This brief covers 8 films that contain cadmium. Their electron affinity, band gap and ionisation energy were calculated with PBE, run in CP2K. Before the calculations, the structures were relaxed using LDA.

| crystal | crystal structure | film | electron affinity (eV) | band gap (eV) | ionisation energy (eV) |
|---|---|---|---|---|---|
| Cd5Te4S(11-20) | R3m | 4.5 Å | 2.803 | 2.26 | 5.064 |
| Zn3Cd2Se2S3(11-20) | R3m | 5.9 Å | 3.723 | 2.19 | 5.911 |
| MgCd3O4(110) | – | 14 Å, Mg at the surface | 4.614 | 0.47 | 5.080 |
| CdSnTe2(11-20) | R-3m | 4.3 Å | 4.028 | 0.81 | 4.835 |
| CdHgTeS(11-20) | P3m1 | 4.3 Å | 3.493 | 1.94 | 5.438 |
| CdO(110) | – | 14 Å, Cd at the surface | 5.343 | 0.33 | 5.671 |
| Cd3Te2Se(11-20) | P3m1 | 6.7 Å | 3.555 | 1.68 | 5.237 |
| ZnCdTeSe(11-20) | R3m | 12.7 Å | 3.936 | 1.17 | 5.107 |

CdO(110) has the largest electron affinity (5.343 eV), while Cd5Te4S(11-20) has the smallest electron affinity (2.803 eV). Where the electron affinity is larger, the band gap is mostly smaller. For Zn3Cd2Se2S3(11-20) and CdHgTeS(11-20) the order is different: Zn3Cd2Se2S3(11-20) has the larger electron affinity (3.723 eV versus 3.493 eV), while its band gap (2.19 eV) is larger than that of CdHgTeS(11-20) (1.94 eV).